### Calculated values of band gaps across crystals that contain selenium

Using PBE+D3 as implemented in GPAW 26.7.0, we computed the band gaps of 11 crystals that contain selenium. The table below summarizes these values. Before these calculations, the structures had been relaxed with PBE+D3(BJ). The column for mean atomic mass is derived from each formula and does not depend on the calculations.

\begin{tabular}{lrrr}
\hline
crystal & structure & band gap (eV) & mean atomic mass (u) \\
\hline
ZnSe & P4/nmm & 1.6 & 72.18 \\
GaAuSeS & P-6m2 & 0.0 & 94.43 \\
BiSbTe2Se & Cm & 0.1 & 132.98 \\
HgPbTeSe & P6\_3mc & 0.5 & 153.59 \\
Sb2TeSeS & P2\_1/m & 0.0 & 96.43 \\
GaInSeS & P-6m2 & 0.6 & 73.89 \\
SnSeS & C2/m & 0.7 & 76.58 \\
Ga2SeS & P-3m1 & 1.2 & 62.62 \\
AuBiSe2 & P3m1 & 0.0 & 140.97 \\
In2SeS & P2\_1/m & 0.7 & 85.17 \\
Sb2Te2Se & R-3m & 0.0 & 115.54 \\
\hline
\end{tabular}

There is a broad tendency for the mean atomic mass to be lower in crystals whose band gap is larger. Compare HgPbTeSe with GaAuSeS. The band gap is larger for HgPbTeSe (0.5 eV against 0.0 eV), but the mean atomic mass of HgPbTeSe is higher (153.59 u against 94.43 u). For the 3 crystals that contain antimony, the mean band gap comes to 0.0 eV, against 0.7 eV for all others. It is usual for PBE+D3 to give band gaps that are smaller than those found by measurement.